# Computed surface energy, electron affinity, band gap and mean nearest-neighbour distance for a set of films that contain aluminium

For 10 films that contain aluminium, the table gives the surface energy, electron affinity, band gap and mean nearest-neighbour distance as calculated with PBE. The calculations were run in VASP.

```json
[
  {"crystal": "TaAlO4(001)", "crystal structure": "C2/m", "film": "12.4 Å", "surface energy (J/m²)": 0.720, "electron affinity (eV)": 3.014, "band gap (eV)": 3.8, "mean nearest-neighbour distance (Å)": 1.8792},
  {"crystal": "AlB2N3(100)", "crystal structure": "I-4m2", "film": "5.4 Å", "surface energy (J/m²)": 0.537, "electron affinity (eV)": 3.572, "band gap (eV)": 2.2, "mean nearest-neighbour distance (Å)": 1.5050},
  {"crystal": "MgAl2C2(10-11)", "crystal structure": "P-3m1", "film": "5.2 Å", "surface energy (J/m²)": 1.434, "electron affinity (eV)": 2.358, "band gap (eV)": 1.3, "mean nearest-neighbour distance (Å)": 2.0726},
  {"crystal": "Al2InBi2As(010)", "crystal structure": "Cm", "film": "4.5 Å", "surface energy (J/m²)": 0.306, "electron affinity (eV)": 3.590, "band gap (eV)": 1.2, "mean nearest-neighbour distance (Å)": 2.5865},
  {"crystal": "AlGa4SbAs4(100)", "crystal structure": "Imm2", "film": "4.1 Å", "surface energy (J/m²)": 0.439, "electron affinity (eV)": 3.870, "band gap (eV)": 1.0, "mean nearest-neighbour distance (Å)": 2.4515},
  {"crystal": "Al3GaSb2P2(11-20)", "crystal structure": "R3m", "film": "8.3 Å", "surface energy (J/m²)": 0.486, "electron affinity (eV)": 4.127, "band gap (eV)": 0.9, "mean nearest-neighbour distance (Å)": 2.4769},
  {"crystal": "AlGa4Sb5(100)", "crystal structure": "Imm2", "film": "8.8 Å", "surface energy (J/m²)": 0.474, "electron affinity (eV)": 3.970, "band gap (eV)": 0.6, "mean nearest-neighbour distance (Å)": 2.6800},
  {"crystal": "GaAlSb2(010)", "crystal structure": "Pmc2_1", "film": "15.2 Å", "surface energy (J/m²)": 0.463, "electron affinity (eV)": 3.997, "band gap (eV)": 0.6, "mean nearest-neighbour distance (Å)": 2.6728},
  {"crystal": "VAlC2(11-20)", "crystal structure": "P3m1", "film": "6.8 Å", "surface energy (J/m²)": 1.879, "electron affinity (eV)": 3.931, "band gap (eV)": 0.4, "mean nearest-neighbour distance (Å)": 1.8861},
  {"crystal": "AlIn2Cu3O6(010)", "crystal structure": "C2/m", "film": "4.8 Å", "surface energy (J/m²)": 0.967, "electron affinity (eV)": 4.021, "band gap (eV)": 0.3, "mean nearest-neighbour distance (Å)": 1.8916}
]
```

Of the crystals in the table, TaAlO4(001) has the largest band gap, at 3.8 eV, and AlIn2Cu3O6(010) has the smallest, at 0.3 eV. As a general tendency, the electron affinity and the band gap move in opposite directions: crystals whose electron affinity is larger usually have a smaller band gap. One exception is Al3GaSb2P2(11-20) compared with VAlC2(11-20): its electron affinity is larger, 4.127 eV against 3.931 eV, but its band gap of 0.9 eV is larger than the 0.4 eV of VAlC2(11-20).